The values of mean nearest-neighbour distance, minimum direct gap and formation energy in the table come from r2SCAN calculations in VASP 6.6.1 on 11 crystals of space group C2.

```
crystal         mean nearest-neighbour distance (Å)  minimum direct gap (eV)  formation energy (eV/atom)
TiC3O8                                       1.4136                     2.96                     -1.4950
SiO2                                         1.6135                     6.54                     -2.9898
ZnGe3O7                                      1.7764                     2.95                     -1.7702
LuYTa2O8                                     1.9622                     4.72                     -3.5739
Cd4IN6Cl                                     1.9696                     0.32                      0.3855
Zn2Si2As3P                                   2.3270                     1.43                     -0.3079
Ga2Cu2TeS3                                   2.3378                     0.98                     -0.5871
Ga2Au2TeS3                                   2.3626                     1.20                     -0.4088
Si11Sn                                       2.3695                     0.83                      0.0456
Al2In4B2Sb3As5                               2.3795                     0.16                     -0.1052
Sn4Se7S                                      2.5155                     1.75                     -0.3878
```

- At 6.54 eV, the minimum direct gap of SiO2 exceeds that of every other crystal here, and at 0.16 eV, the minimum direct gap of Al2In4B2Sb3As5 falls below all the rest.
- Crystals with a larger minimum direct gap mostly have a lower formation energy.
- An exception is Zn2Si2As3P, whose minimum direct gap of 1.43 eV is larger than that of Ga2Cu2TeS3 (0.98 eV), while its formation energy, -0.3079 eV/atom, is higher than that of Ga2Cu2TeS3, -0.5871 eV/atom.
- The 4 crystals that contain oxygen have a mean minimum direct gap of 4.29 eV, the others one of 0.95 eV.